Point defects in crystals that contain calcium: maximum shift of a host atom, maximum atomic spin moment and maximum gap near the Fermi level

Calculations with PBEsol in Quantum ESPRESSO supplied the maximum shift of a host atom, maximum atomic spin moment and maximum gap near the Fermi level for the 11 point defects in crystals that contain calcium listed here.

| crystal | crystal structure | defect | max. shift of a host atom (Å) | max. spin moment of an atom (μB) | max. gap near the Fermi level (eV) |
|---|---|---|---|---|---|
| CaBrF | P4/nmm | Br vacancy, cell of 23 atoms | 0.0 | 0.026 | 3.41 |
| Ca2HN | P-3m1 | H vacancy, cell of 35 atoms | 0.0 | 0.029 | 0.39 |
| CaF2 | fluorite | F vacancy, cell of 23 atoms | 0.0 | 0.030 | 5.42 |
| CaCl2 | fluorite | Cl vacancy, cell of 23 atoms | 0.1 | 0.042 | 3.90 |
| CaSO4 | P6_222 | Ca vacancy, cell of 35 atoms | 0.2 | 0.164 | 5.83 |
| CaMgO4 | P2_1/c | Ca vacancy, cell of 23 atoms | 0.4 | 0.172 | 2.63 |
| CaZnF4 | I4_1/a | Zn vacancy, cell of 23 atoms | 0.8 | 0.184 | 5.78 |
| CaMgO2 | R-3m | Mg vacancy, cell of 27 atoms | 0.2 | 0.224 | 4.63 |
| CaLiN | Pnma | Ca vacancy, cell of 23 atoms | 2.1 | 0.353 | 1.36 |
| CaTiSiO5 | C2/c | Ca vacancy, cell of 31 atoms | 0.3 | 0.386 | 2.81 |
| Ca2BrN | R-3m | Ca vacancy, +2.25% biaxial strain in the (0001) plane, cell of 27 atoms | 0.3 | 0.473 | 2.29 |

There is a general tendency for the maximum shift of a host atom to be larger where the maximum atomic spin moment is larger. The trend fails for the Ca vacancy in CaTiSiO5 against the Zn vacancy in CaZnF4: the Ca vacancy in CaTiSiO5 leads in maximum atomic spin moment (0.386 μB against 0.184 μB), but its maximum shift of a host atom is smaller (0.3 Å against 0.8 Å). The comparison of the Mg vacancy in CaMgO2 with the Ca vacancy in CaMgO4 yields a further exception. Here the Mg vacancy in CaMgO2 shows the larger maximum atomic spin moment, 0.224 μB against 0.172 μB for the Ca vacancy in CaMgO4, and still its maximum shift of a host atom is smaller, namely 0.2 Å rather than 0.4 Å. Those 3 crystals that contain nitrogen average 0.8 Å in maximum shift of a host atom, while the remaining ones average 0.2 Å.